Results for crystals of space group C2 that contain germanium: mean nearest-neighbour distance, formation energy and density

For 8 crystals of space group C2 that contain germanium, the table gives the mean nearest-neighbour distance, formation energy and density, all calculated in VASP at the PBEsol level.

<table>
<tr><th>crystal</th><th>mean nearest-neighbour distance (Å)</th><th>formation energy (eV/atom)</th><th>density (g/cm³)</th></tr>
<tr><td>Ge7Pb5</td><td>2.7294</td><td>0.1976</td><td>8.507</td></tr>
<tr><td>Zr2Si3Ge</td><td>2.6622</td><td>-0.6507</td><td>5.671</td></tr>
<tr><td>Ti4Al3Si4Ge</td><td>2.5811</td><td>-0.4777</td><td>4.239</td></tr>
<tr><td>TiNbSi3Ge</td><td>2.5537</td><td>-0.6062</td><td>5.689</td></tr>
<tr><td>Cd2Ge2As3P</td><td>2.4335</td><td>-0.0584</td><td>5.347</td></tr>
<tr><td>Cd2SiGeAs2P2</td><td>2.3729</td><td>-0.1035</td><td>4.865</td></tr>
<tr><td>Ca2SiGeSn2O10</td><td>1.8387</td><td>-2.4049</td><td>4.771</td></tr>
<tr><td>Ti4GeSnO12</td><td>1.7961</td><td>-2.5314</td><td>2.987</td></tr>
</table>

- The largest mean nearest-neighbour distance in the table belongs to Ge7Pb5, at 2.7294 Å, and the smallest mean nearest-neighbour distance belongs to Ti4GeSnO12, at 1.7961 Å.
- On the whole, a larger mean nearest-neighbour distance goes along with a higher density in this table.
- Compare Ti4Al3Si4Ge with Cd2Ge2As3P. Although the mean nearest-neighbour distance of Ti4Al3Si4Ge is larger (2.5811 Å against 2.4335 Å), its density is lower, at 4.239 g/cm³ against 5.347 g/cm³.